The table below lists the work function and density of states near the Fermi level of 11 films with (010) faces that contain vanadium, all calculated with PBE in SIESTA. Before these calculations, all structures had been relaxed with PBEsol.

```
crystal         crystal structure                    film  work function (eV)  DOS within 0.2 eV of the Fermi level (states/eV per atom)
NbVS4(010)                   Cmmm                   8.3 Å               5.396                                                       0.68
TiVO4(010)                     Pc                  13.7 Å               5.325                                                       0.29
NbVO4(010)                 P2_1/c                   9.4 Å               5.243                                                       0.40
VPt2(010)                    Immm                   9.4 Å               4.427                                                       1.16
VCo2NiSi2(010)             P2_1/m                   3.5 Å               4.364                                                       0.88
Ta4V(010)                    Fmmm                   9.2 Å               4.338                                                       1.32
ScVSi2Ge2(010)               Amm2                   7.3 Å               4.153                                                       0.77
Ti2VSi3(010)                    –  12 Å, V at the surface               3.679                                                       0.80
Ti5VC6(010)                  C2/m                   9.0 Å               3.329                                                       0.43
HfTa2V2C5(010)               Immm                   4.4 Å               3.149                                                       0.36
TaVH(010)                      Cm                   8.1 Å               3.108                                                       0.84
```

- The work function spans from 3.108 eV for TaVH(010) up to 5.396 eV for NbVS4(010).
- In this table the work function and the density of states near the Fermi level show no clear relation to each other.
- Taking only the 3 crystals that contain tantalum, the average work function is 3.532 eV, compared with 4.489 eV for those that do not.
- For HfTa2V2C5(010) and TaVH(010) the work function is practically the same (3.149 eV and 3.108 eV), whereas the density of states near the Fermi level comes out at 0.36 states/eV per atom and 0.84 states/eV per atom respectively.